Computed minimum direct gap and formation energy for crystals of three elements

We consider 13 crystals of three elements. Their minimum direct gap and formation energy were calculated at the rSCAN level with VASP 6.6.1 and are listed in the table.

| crystal | structure | minimum direct gap (eV) | formation energy (eV/atom) |
|---|---|---|---|
| In2TeS | Fmmm | 0.2 | −0.44 |
| ZnPt3O6 | Cmmm | 0.5 | −0.88 |
| Hf3Si5C8 | P-4 | 0.8 | −0.19 |
| B2BiAs | P-4m2 | 0.9 | 0.47 |
| Ga3InN4 | P3m1 | 1.1 | −0.49 |
| Tl3AsS3 | R3m | 1.4 | −0.40 |
| RbCdBr3 | cubic perovskite | 1.9 | −1.50 |
| BaTiO3 | cubic perovskite | 2.3 | −3.42 |
| ScInO3 | C2/m | 3.6 | −2.81 |
| AlB3N4 | P-43m | 4.2 | −1.15 |
| Rb2CO3 | P6_3/mcm | 4.5 | −1.83 |
| TiSiO4 | I-4 | 4.7 | −3.12 |
| AlPO4 | P3_221 | 6.6 | −2.94 |

A higher formation energy is mostly accompanied by a smaller minimum direct gap in this set, though not in every case. An example that departs from the trend is B2BiAs. Its formation energy of 0.47 eV/atom lies above the −0.44 eV/atom of In2TeS, yet its minimum direct gap is larger: 0.9 eV against 0.2 eV. The same kind of deviation appears for Tl3AsS3 relative to ZnPt3O6, since Tl3AsS3 combines a higher formation energy (−0.40 eV/atom, compared with −0.88 eV/atom) with a larger minimum direct gap (1.4 eV, compared with 0.5 eV).